In the table below are the mean nearest-neighbour distance, surface energy, band gap and electron affinity of 8 films with (11-20) faces. These values were not taken from elsewhere but calculated by us with PBEsol in the unnamed plane-wave code.

| crystal | crystal structure | film | mean nearest-neighbour distance (Å) | surface energy (J/m²) | band gap (eV) | electron affinity (eV) |
|---|---|---|---|---|---|---|
| K2PtC2(11-20) | P-3m1 | 5.1 Å | 1.99 | 0.310 | 0.80 | 0.56 |
| CuScO2(11-20) | R-3m | 8.0 Å | 1.87 | 1.133 | 2.19 | 1.99 |
| ZnS(11-20) | P6_3mc | 3.8 Å | 2.23 | 0.417 | 3.03 | 3.17 |
| SrCaCu2P2(11-20) | P-3m1 | 6.0 Å | 2.46 | 1.204 | 0.44 | 3.46 |
| Zn3Hg2S5(11-20) | R3m | 3.9 Å | 2.30 | 0.264 | 2.01 | 3.88 |
| InCdSbS(11-20) | R3m | 8.8 Å | 2.58 | 0.295 | 1.16 | 3.96 |
| Al2Ga3SbP4(11-20) | R3m | 7.9 Å | 2.37 | 0.729 | 0.87 | 4.28 |
| Al4SbAsP2(11-20) | R3m | 10.0 Å | 2.40 | 0.726 | 0.34 | 4.67 |

As the electron affinity becomes larger, the mean nearest-neighbour distance generally becomes larger as well, though a few crystals may depart from this pattern. The comparison between Al2Ga3SbP4(11-20) and SrCaCu2P2(11-20) runs the other way. Although the electron affinity of Al2Ga3SbP4(11-20) is larger, at 4.28 eV against 3.46 eV, its mean nearest-neighbour distance is smaller, at 2.37 Å against 2.46 Å. Taking the mean electron affinity separately, we obtain 4.30 eV for the 3 crystals that contain antimony and 2.61 eV for all others.